This table brings together 10 crystals that contain aluminium and reports their minimum direct gap and effective hole mass, which we compute with WC in Quantum ESPRESSO 7.5. All calculations start from structures that r2SCAN had already relaxed.

\begin{tabular}{lrr}
\hline
crystal & minimum direct gap (eV) & hole mass (mₑ) \\
\hline
SrAlSnH (P3m1) & 1.22 & 0.194 \\
Al4SbAs3 (Amm2) & 0.66 & 0.214 \\
Al4As3P (Amm2) & 1.29 & 0.249 \\
Al3As2P (I-4m2) & 1.70 & 0.263 \\
Al2AgAuO4 (P-6m2) & 1.83 & 0.462 \\
AlBN2 (R3m) & 3.92 & 0.671 \\
YAlO3 (cubic perovskite) & 3.42 & 0.732 \\
La2YAl3O9 (P-3m1) & 3.42 & 0.828 \\
LaScAl2O6 (P-3m1) & 3.70 & 1.655 \\
LaAl2BiO6 (P-3m1) & 2.47 & 1.952 \\
\hline
\end{tabular}

A larger minimum direct gap usually goes with a larger effective hole mass, although the trend is not strict. One exception involves AlBN2 and LaAl2BiO6. Although AlBN2 has the larger minimum direct gap, with 3.92 eV against 2.47 eV, its effective hole mass of 0.671 mₑ is smaller than that of LaAl2BiO6, 1.952 mₑ. A mean minimum direct gap of 1.22 eV characterizes the 3 crystals that contain arsenic, while the remaining crystals average 2.85 eV.